Point defects in crystals that contain lithium: calculated change in volume per atom and distance to the site's neighbours

For 18 point defects in crystals that contain lithium, the change in volume per atom and distance to the site's neighbours were calculated with PBEsol in VASP and are given in the table.

```
crystal     crystal structure                                                                defect  change in volume (%)  mean distance to neighbours (Å)
LiAlH4                   Cmm2                     12.5% O, +0.75% biaxial strain in the (110) plane                  -5.9                             1.79
Li2BiAsO6                  R3                                            Si-doped, cell of 40 atoms                  -0.9                             1.80
Na2LiF4                spinel                                                              12.5% In                  -0.2                             2.09
Li3MnO2F2                Cmmm                                            Cd-doped, cell of 32 atoms                   3.4                             2.14
Li2TaNbO6                  R3                                            Mn-doped, cell of 40 atoms                   1.4                             2.17
LiInO2               I4_1/amd                       10% Ni, +1.2% biaxial strain in the (001) plane                   1.1                             2.22
LiFeP                  P4/nmm                                            Sb-doped, cell of 24 atoms                   3.6                             2.47
Li2ZnCdP2                 R3m    Pd-doped, +2% biaxial strain in the (0001) plane, cell of 24 atoms                  -0.5                             2.48
LiCu3I4                 P-43m                                            Te-doped, cell of 32 atoms                  -0.3                             2.52
LiAl2Pd               Heusler                                                                25% Ni                  -2.6                             2.53
LiBr                rock salt                                             S-doped, cell of 32 atoms                  -1.2                             2.56
Li6MgCl8                Fm-3m                                            Na-doped, cell of 30 atoms                   2.7                             2.67
LiAl                 I4_1/amd  Ga-doped, −0.75% biaxial strain in the (001) plane, cell of 32 atoms                   0.7                             2.73
LiAl2AgPd4               R-3m                                                                25% Cd                   2.9                             2.88
Li2CdSiGe2                R3m                                            Zn-doped, cell of 24 atoms                   1.1                             2.91
Li3Ag3Sn2                Pmmm                                            Cd-doped, cell of 32 atoms                   1.2                             2.96
LiCd                     R-3m                                                              12.5% In                   1.8                             3.00
Na2Li2TeSe                R3m                                                                25% Zn                  -2.8                             3.10
```

The change in volume per atom ranges from -5.9 % for LiAlH4 with 12.5% O to 3.6 % for Sb-doped LiFeP. The distance to the site's neighbours and the change in volume per atom appear unrelated across these crystals.